Density of states near the Fermi level and mean nearest-neighbour distance computed for films with (100) faces

For 10 films with (100) faces, the table gives the density of states near the Fermi level and mean nearest-neighbour distance as calculated in GPAW at the PBE level.

```
crystal	crystal structure	film	DOS within 0.2 eV of the Fermi level (states/eV per atom)	mean nearest-neighbour distance (Å)
TiSi2(100)	Cmcm	3.5 Å	1.2	2.4377
Mn2Al5(100)	P4/mbm	4.4 Å	0.7	2.5503
HfSi(100)	Pnma	10.4 Å	0.5	2.5653
WSiGe(100)	–	8 Å, Ge at the surface	0.6	2.5992
TiSi(100)	–	7 Å, Ti at the surface	0.7	2.6387
ZrTiSi2(100)	–	7 Å, Zr at the surface	0.6	2.6816
TaGa3(100)	I4/mmm	7.7 Å	0.5	2.7008
Mg3Zn5In2(100)	–	8 Å, In at the surface	0.3	2.7733
BaAl2In2(100)	–	9 Å, In at the surface	0.4	2.9183
Al3In(100)	I4/mmm	10.5 Å	0.5	2.9670
```

The mean nearest-neighbour distance and the density of states near the Fermi level tend to move in opposite directions: a larger mean nearest-neighbour distance usually comes with a lower density of states near the Fermi level. ZrTiSi2(100) and HfSi(100) go against this tendency. ZrTiSi2(100) has the larger mean nearest-neighbour distance (2.6816 Å against 2.5653 Å), yet its density of states near the Fermi level is higher: 0.6 states/eV per atom against 0.5 states/eV per atom. Of all entries, Al3In(100) has the largest mean nearest-neighbour distance (2.9670 Å) and TiSi2(100) the smallest mean nearest-neighbour distance (2.4377 Å).